We ran BLYP calculations in VASP for 6 crystals of two elements, and the table shows the resulting degree of spin polarisation near the Fermi level, maximum atomic spin moment and density of states near the Fermi level. The geometries going into these calculations come from a prior relaxation with PBE.

| crystal | structure | degree of spin polarisation (%) | max. spin moment of an atom (μB) | DOS within 0.2 eV of the Fermi level (states/eV per atom) |
|---|---|---|---|---|
| AlFe | CsCl type | 72.79 | 0.719 | 1.1 |
| TiSn | P-3m1 | 29.04 | 0.793 | 1.0 |
| FeNi3 | Pmmn | 63.35 | 2.756 | 0.9 |
| FeNi3 | I4/mmm | 68.45 | 2.771 | 1.0 |
| FeNi3 | Cu3Au type | 62.61 | 2.843 | 0.8 |
| CrTe | rock salt | 85.38 | 3.715 | 0.4 |

The maximum atomic spin moment spans from 0.719 μB for AlFe up to 3.715 μB for CrTe. On the whole, density of states near the Fermi level and maximum atomic spin moment move in opposite directions here: a higher density of states near the Fermi level usually comes with a smaller maximum atomic spin moment. The trend does not hold for FeNi3 (I4/mmm) and FeNi3 (Pmmn). FeNi3 (I4/mmm) has a higher density of states near the Fermi level than FeNi3 (Pmmn) (1.0 states/eV per atom and 0.9 states/eV per atom). Its maximum atomic spin moment of 2.771 μB is still larger than the 2.756 μB of FeNi3 (Pmmn). The mean maximum atomic spin moment is 2.790 μB for the 3 crystals that contain nickel and 1.742 μB for all the others.